### Computed shortest interatomic distances of crystals that contain phosphorus

Below are 9 crystals that contain phosphorus. Their shortest interatomic distances come from calculations with PBEsol, run in the unnamed code. The mean atomic mass follows from the formula alone. No calculation of the crystal is needed for it.

```json
[
  {"crystal": "BP (P4_2/mnm)", "mean atomic mass (u)": 21, "shortest distance (Å)": 1.938},
  {"crystal": "BP (rock salt)", "mean atomic mass (u)": 21, "shortest distance (Å)": 2.144},
  {"crystal": "Be3P2 (P-3m1)", "mean atomic mass (u)": 18, "shortest distance (Å)": 2.170},
  {"crystal": "CoP2 (P2_1/c)", "mean atomic mass (u)": 40, "shortest distance (Å)": 2.177},
  {"crystal": "WP2 (C2/m)", "mean atomic mass (u)": 82, "shortest distance (Å)": 2.188},
  {"crystal": "Si3P4 (I-43d)", "mean atomic mass (u)": 30, "shortest distance (Å)": 2.265},
  {"crystal": "NbP (CsCl type)", "mean atomic mass (u)": 62, "shortest distance (Å)": 2.667},
  {"crystal": "BiP (zinc blende)", "mean atomic mass (u)": 120, "shortest distance (Å)": 2.775},
  {"crystal": "LaP (CsCl type)", "mean atomic mass (u)": 85, "shortest distance (Å)": 3.108}
]
```

For the shortest interatomic distance, the two ends of the range are LaP and BP (P4_2/mnm). LaP sits at the top with 3.108 Å, and BP (P4_2/mnm) sits at the bottom with 1.938 Å. Compare the columns for shortest interatomic distance and mean atomic mass. Where the shortest interatomic distance is larger, the mean atomic mass is mostly higher too. Not every pair fits. Compare Be3P2 (shortest interatomic distance 2.170 Å, mean atomic mass 18 u) with BP (P4_2/mnm) (shortest interatomic distance 1.938 Å, mean atomic mass 21 u). The shortest interatomic distance is larger for Be3P2, and yet the mean atomic mass is lower. Compare CoP2 with WP2. With a shortest interatomic distance of 2.177 Å and 2.188 Å, the two are close. With a mean atomic mass of 40 u and 82 u, they are not.